Density of states near the Fermi level and Fermi velocity of crystals that contain antimony

Calculations with r2SCAN+D3(BJ) in VASP 6.6.1 were carried out for 7 crystals that contain antimony, and the resulting density of states near the Fermi level and Fermi velocity are tabulated below. The calculations were based on structures previously relaxed with PBE. Unlike the other values, the mean atomic mass is obtained from the formula alone.

```
crystal                DOS within 0.2 eV of the Fermi level (states/eV per atom)  mean atomic mass (u)  mean Fermi velocity (×10⁵ m/s)
InBSb2 (R3m)                                                                0.17                    92                             4.3
AlBSbAs (R3m)                                                               0.16                    59                             3.9
InSb (Pmmn)                                                                 0.59                   118                             8.1
CdAuSb (half-Heusler)                                                       0.27                   144                             9.1
ZnSiSbP (Pmm2)                                                              0.16                    62                             3.5
AlInSbN (Pmm2)                                                              0.28                    69                             7.9
AlGaSbN (Pmm2)                                                              0.28                    58                             8.1
```

A tendency is seen for the density of states near the Fermi level to be higher in crystals whose Fermi velocity is higher. An exception is CdAuSb: its Fermi velocity is higher than that of InSb (9.1 ×10⁵ m/s against 8.1 ×10⁵ m/s), yet its density of states near the Fermi level is lower (0.27 states/eV per atom against 0.59 states/eV per atom). The highest Fermi velocity in the table is found for CdAuSb (9.1 ×10⁵ m/s), the lowest for ZnSiSbP (3.5 ×10⁵ m/s).